For 6 point defects in crystals that contain selenium, the gap between filled and empty levels, maximum shift of a host atom, defect formation energy and outward shift of the neighbours were calculated with r2SCAN using the unnamed code, and the results are given below.

| crystal | crystal structure | defect | gap between filled and empty levels (eV) | max. shift of a host atom (Å) | defect formation energy (eV) | mean outward shift of neighbours (Å) |
|---|---|---|---|---|---|---|
| Cu2GeSe3 | Cc | Cu-on-Ge antisite, cell of 36 atoms | 0.0 | 0.104 | 0.196 | -0.05 |
| Zn2InCuSe4 | I-42m | Cu-on-Se antisite, cell of 32 atoms | 0.0 | 0.396 | 3.906 | -0.02 |
| W2MoSeS5 | – | W vacancy (next to 5 S and 1 Se), sheet, cell of 26 atoms | 0.2 | 0.225 | 6.711 | 0.03 |
| Mg2SnPbSe4 | Pmm2 | Sn-on-Mg antisite (site 1 of 2), cell of 32 atoms | 0.6 | 0.180 | 2.082 | 0.13 |
| Mo5Te2Se8 | – | Te-on-Se antisite (site 4 of 8), sheet, cell of 30 atoms | 1.4 | 0.073 | 0.713 | 0.01 |
| MgCdSe2 | R3m | Cd-on-Mg antisite, cell of 28 atoms | 1.8 | 0.075 | 1.401 | 0.07 |

For most crystals in the table, a larger outward shift of the neighbours is accompanied by a larger gap between filled and empty levels. One deviation is found for the W vacancy in W2MoSeS5 and the Te-on-Se antisite in Mo5Te2Se8. The outward shift of the neighbours is 0.03 Å for the W vacancy in W2MoSeS5 and 0.01 Å for the Te-on-Se antisite in Mo5Te2Se8, while the gap between filled and empty levels is 0.2 eV and 1.4 eV, so the gap between filled and empty levels of the W vacancy in W2MoSeS5 is smaller despite its larger outward shift of the neighbours. At the upper end of the range of outward shift of the neighbours lies the Sn-on-Mg antisite in Mg2SnPbSe4 with 0.13 Å. At the lower end lies the Cu-on-Ge antisite in Cu2GeSe3 with -0.05 Å.